Below are the calculated effective hole mass and lattice parameter a of 8 crystals of space group I-4m2 that contain phosphorus. The calculations used LDA as implemented in ABINIT.

| crystal | hole mass (mₑ) | a (Å) |
|---|---|---|
| AlIn2AsP2 | 0.161 | 4.0677 |
| Al2InP2N | 0.198 | 3.7119 |
| Al2InSbP2 | 0.211 | 4.0834 |
| Al2InAsP2 | 0.247 | 3.9755 |
| Al2GaAsP2 | 0.259 | 3.8759 |
| Al3As2P | 0.272 | 3.9326 |
| AlB2AsP2 | 0.280 | 3.4095 |
| Al2BAsP2 | 0.293 | 3.6119 |

Among these crystals, Al2InSbP2 has the largest lattice parameter a, 4.0834 Å, and AlB2AsP2 has the smallest, 3.4095 Å. As a rule, though not without exceptions, the effective hole mass is smaller for crystals whose lattice parameter a is larger.

The tendency does not hold for Al2InAsP2 and Al2InP2N. Although the lattice parameter a of Al2InAsP2 is larger (3.9755 Å compared with 3.7119 Å), its effective hole mass of 0.247 mₑ is larger than the 0.198 mₑ of Al2InP2N. Averaged over the 4 crystals that contain indium, the lattice parameter a is 3.9596 Å, while the remaining crystals average 3.7075 Å.